Table of volume per atom and density for crystals that contain indium

Calculations with PET-OMAD-S, run in UPET, provide the volume per atom and density of the 10 crystals that contain indium below. The mean atomic mass does not come from the calculations. It follows from the formula.

| crystal | structure | volume per atom (Å³) | mean atomic mass (u) | density (g/cm³) |
|---|---|---|---|---|
| Sc2Al3InN6 | Cm | 10.1 | 30.81 | 5.08 |
| InPO4 | Pnma | 12.5 | 34.96 | 4.65 |
| Al3InAs2N2 | P-4m2 | 16.5 | 46.70 | 4.70 |
| Al5InAs3P3 | P1 | 22.4 | 47.28 | 3.51 |
| AlGaIn2As4 | P3m1 | 25.5 | 78.25 | 5.10 |
| GaInSe3 | P6_3/mmc | 24.6 | 84.29 | 5.69 |
| InNi | CsCl type | 14.9 | 86.76 | 9.66 |
| Ga2In2Sb3P | Cmm2 | 29.1 | 95.67 | 5.47 |
| AlGa2InSb4 | Pm | 30.1 | 96.04 | 5.30 |
| Ga4In3Sb7 | R3m | 31.1 | 105.41 | 5.62 |

In most pairs of crystals, the one with the larger volume per atom also has the higher mean atomic mass. Al5InAs3P3 runs against this trend. Its volume per atom is larger than that of InNi (22.4 Å³ against 14.9 Å³), yet its mean atomic mass is lower (47.28 u against 86.76 u).